Calculated with r2SCAN in VASP: band gaps of 12 crystals that contain magnesium. Before these calculations, all structures had been relaxed with PBEsol. The mean atomic mass is not a calculated result. It follows from the formula.

\begin{tabular}{lrrr}
\hline
crystal & structure & band gap (eV) & mean atomic mass (u) \\
\hline
Mg2CdBi2 & P-3m1 & 0.00 & 115.8 \\
Mg7HgTe2Se6 & Amm2 & 1.95 & 68.7 \\
Mg2ScTa & Pmm2 & 0.00 & 68.6 \\
Mg3CdI2N2 & Cmm2 & 1.39 & 58.4 \\
MgSnO2 & R-3m & 0.26 & 43.8 \\
MgPdO2 & R-3m & 0.00 & 40.7 \\
MgZn2BeS4 & R3m & 3.38 & 36.5 \\
MgSc2SnO6 & P-6m2 & 1.61 & 32.9 \\
Mg3FeS8 & R-3 & 0.95 & 32.1 \\
MgCr4CoO8 & F-43m & 1.71 & 29.9 \\
MgFeO2 & R-3m & 0.00 & 28.0 \\
MgTi3B8 & P6/mmm & 0.00 & 21.2 \\
\hline
\end{tabular}

In this table, band gap and mean atomic mass show no clear relation.